**Films with (11-20) faces: computed electron affinity, mean nearest-neighbour distance, ionisation energy and minimum direct gap**

For 8 films with (11-20) faces, electron affinity, mean nearest-neighbour distance, ionisation energy and minimum direct gap were calculated with PBEsol in the unnamed plane-wave code. The table sums up what came out.

```
crystal,crystal structure,film,electron affinity (eV),mean nearest-neighbour distance (Å),ionisation energy (eV),minimum direct gap (eV)
BaAgP(11-20),P6_3/mmc,11.1 Å,3.146,2.7215,3.42,0.277
ScTlS2(11-20),P6_3/mmc,9.3 Å,3.112,2.6090,4.34,1.232
InCdSbS(11-20),R3m,6.6 Å,4.046,2.5789,5.11,1.152
CdHgTeS(11-20),R3m,6.5 Å,4.378,2.5589,5.37,0.994
AlIn4Sb2P3(11-20),R3m,6.4 Å,4.666,2.5371,5.05,0.479
In2TlP3(11-20),P3m1,6.3 Å,4.541,2.5371,5.13,0.960
AlIn2P3(11-20),P3m1,4.1 Å,3.736,2.3944,5.64,2.051
ZnBeS2(11-20),R3m,3.6 Å,2.796,2.0657,6.54,3.740
```

ZnBeS2(11-20) comes out on top for minimum direct gap with 3.740 eV, while BaAgP(11-20) sits at the bottom with 0.277 eV. In most cases a larger minimum direct gap goes along with a higher ionisation energy. Compare ScTlS2(11-20) with In2TlP3(11-20): ScTlS2(11-20) has the larger minimum direct gap, 1.232 eV against 0.960 eV, and still its ionisation energy is lower, 4.34 eV against 5.13 eV.